Using MACE with MACE-MPA-0, I obtained density, shear modulus, mean nearest-neighbour distance and formation energy for 8 crystals that contain molybdenum. These are listed in the table.

| crystal | density (g/cm³) | shear modulus (GPa) | mean nearest-neighbour distance (Å) | formation energy (eV/atom) |
|---|---|---|---|---|
| Ti2RuMo (P4/mmm) | 7.977 | 57 | 2.6963 | -0.4279 |
| Au6Pt6WMo3 (I4mm) | 17.508 | 44 | 2.7996 | 0.2221 |
| NbCo8Mo3 (P-4m2) | 9.641 | 83 | 2.4630 | -0.0143 |
| ReMoB2 (P2/c) | 12.366 | 150 | 2.0592 | -0.3281 |
| TaMoAs4 (P2/m) | 9.036 | 86 | 2.5967 | -0.3631 |
| Ta2Mo3 (Fmmm) | 12.909 | 93 | 2.7248 | -0.0550 |
| WMo3N4 (Fdd2) | 11.027 | 215 | 2.1693 | -0.3401 |
| MoSiGe (I4mm) | 7.520 | 144 | 2.6207 | -0.3022 |

The highest shear modulus in the table belongs to WMo3N4 (215 GPa), the lowest to Au6Pt6WMo3 (44 GPa). Crystals with a larger mean nearest-neighbour distance mostly have a lower shear modulus. An exception is Ta2Mo3: its mean nearest-neighbour distance (2.7248 Å) is larger than that of NbCo8Mo3 (2.4630 Å), yet its shear modulus (93 GPa) is higher than that of NbCo8Mo3 (83 GPa).